I run PBEsol calculations in VASP for 7 films with (11-20) faces that contain phosphorus, and the table shows the resulting ionisation energy, band gap and electron affinity. The structures come from an earlier relaxation with PBE, not with the method used here.

```
crystal          crystal structure    film  ionisation energy (eV)  band gap (eV)  electron affinity (eV)
In2SbP(11-20)                 P3m1  17.8 Å                     4.6           0.20                     4.4
BP(11-20)                     R-3m   6.4 Å                     5.3           0.38                     4.9
InBP2(11-20)                   R3m   7.4 Å                     5.0           0.57                     4.5
Al2In3P5(11-20)                R3m   6.1 Å                     5.5           0.70                     4.8
InP(11-20)                wurtzite   8.4 Å                     5.4           1.40                     4.0
AlIn4P5(11-20)                 R3m   4.1 Å                     5.6           1.88                     3.7
Al2PN(11-20)                   R3m   3.5 Å                     5.9           2.60                     3.3
```

Crystals with a larger band gap mostly have a higher ionisation energy as well, though not without exception. InBP2(11-20) and BP(11-20) go against this: InBP2(11-20) has the larger band gap (0.57 eV against 0.38 eV), yet its ionisation energy is lower, 5.0 eV against 5.3 eV. Of the crystals in the table, 3 contain aluminium. Their mean band gap is 1.73 eV, against 0.64 eV for the others.